The table lists the defect formation energy and gap between filled and empty levels of 8 selenium vacancies, all calculated with PBE+D3(BJ) in Quantum ESPRESSO 7.5.

| crystal | crystal structure | defect | defect formation energy (eV) | gap between filled and empty levels (eV) |
|---|---|---|---|---|
| Al2SeS | P-6m2 | Se vacancy, cell of 31 atoms | 3.07 | 0.8 |
| Ga8Se7S | P1 | Se vacancy (site 6 of 7), cell of 31 atoms | 2.86 | 0.2 |
| Bi4Te2Se | R-3m | Se vacancy, cell of 27 atoms | 2.18 | 0.0 |
| ZnSnTeSe | R3m | Se vacancy, cell of 27 atoms | 2.12 | 0.1 |
| BiSb3Te3Se3 | R3m | Se vacancy (site 2 of 3), cell of 29 atoms | 1.70 | 0.1 |
| Sn2Se3S | P3m1 | Se vacancy (site 3 of 3), cell of 23 atoms | 1.34 | 0.1 |
| SnSeS | P3m1 | Se vacancy (site 1 of 4), cell of 35 atoms | 1.30 | 0.3 |
| GeSn3Se8 | P2/m | Se vacancy (site 2 of 4), cell of 23 atoms | 0.80 | 0.2 |

The largest gap between filled and empty levels belongs to the Se vacancy in Al2SeS (0.8 eV), the smallest gap between filled and empty levels to the Se vacancy in Bi4Te2Se (0.0 eV). For these crystals, the gap between filled and empty levels and the defect formation energy appear unrelated. The 3 crystals that contain tellurium have a mean gap between filled and empty levels of 0.1 eV, the others one of 0.3 eV.

Each defect is neutral. Atoms removed or added are exchanged with the pure elements, and the energies refer to this exchange.